**Poisson's ratio, elastic constant C33 and mean nearest-neighbour distance of crystals that contain cadmium**

VASP 6.6.1 calculations with rev-vdW-DF2 gave the Poisson's ratio, elastic constant C33 and mean nearest-neighbour distance of the 8 crystals that contain cadmium tabulated below.

```
crystal    structure  Poisson's ratio  C33 (GPa)  mean nearest-neighbour distance (Å)
CdH2O2         P-3m1            0.287      54.71                               1.2491
Al2CdSnO6      P-3m1            0.284      63.02                               1.9260
CdTe        wurtzite            0.354      65.57                               2.8427
Cd3H4O5        P-3m1            0.336      67.48                               1.4309
CdSe        P6_3/mmc            0.386      67.65                               2.6682
Cd2TeSe       P4/mmm            0.307     101.62                               2.9463
CdO         wurtzite            0.424     101.79                               2.2098
CdSe       NiAs type            0.412     109.92                               2.8627
```

The highest elastic constant C33 belongs to CdSe (NiAs type) (109.92 GPa), the lowest elastic constant C33 to CdH2O2 (54.71 GPa). A higher Poisson's ratio tends to go with a higher elastic constant C33. CdTe is an exception: its Poisson's ratio is higher than that of Cd2TeSe (0.354 against 0.307), yet its elastic constant C33 is lower (65.57 GPa against 101.62 GPa).